### Films that contain chromium: surface energy and mean nearest-neighbour distance

Calculated surface energy and mean nearest-neighbour distance are tabulated for 8 films that contain chromium. Calculations were done with PET-OMat-S in UPET.

```
crystal         crystal structure   film  surface energy (J/m²)  mean nearest-neighbour distance (Å)
CsCrS2(11-20)                R-3m  5.5 Å                  0.242                                2.609
MnCrTe2(11-20)              P-3m1  6.3 Å                  0.513                                2.735
CrFeTe2(010)                 Imm2  5.7 Å                  0.730                                2.648
CrAu4(110)                   I4/m  4.6 Å                  0.983                                2.749
CrInCuRu(110)                P4mm  6.8 Å                  1.277                                2.551
CrCo2Si(110)              Heusler  6.0 Å                  2.051                                2.368
CrMoSi2(001)                 P2_1  9.4 Å                  2.135                                2.411
CrB(001)                     Cmcm  5.8 Å                  3.880                                1.932
```

A higher surface energy mostly goes with a smaller mean nearest-neighbour distance here. Compare CrAu4(110) (surface energy 0.983 J/m², mean nearest-neighbour distance 2.749 Å) with CsCrS2(11-20) (surface energy 0.242 J/m², mean nearest-neighbour distance 2.609 Å). CrAu4(110) has the higher surface energy, yet the larger mean nearest-neighbour distance. Of all entries, CrAu4(110) has the largest mean nearest-neighbour distance (2.749 Å) and CrB(001) the smallest (1.932 Å).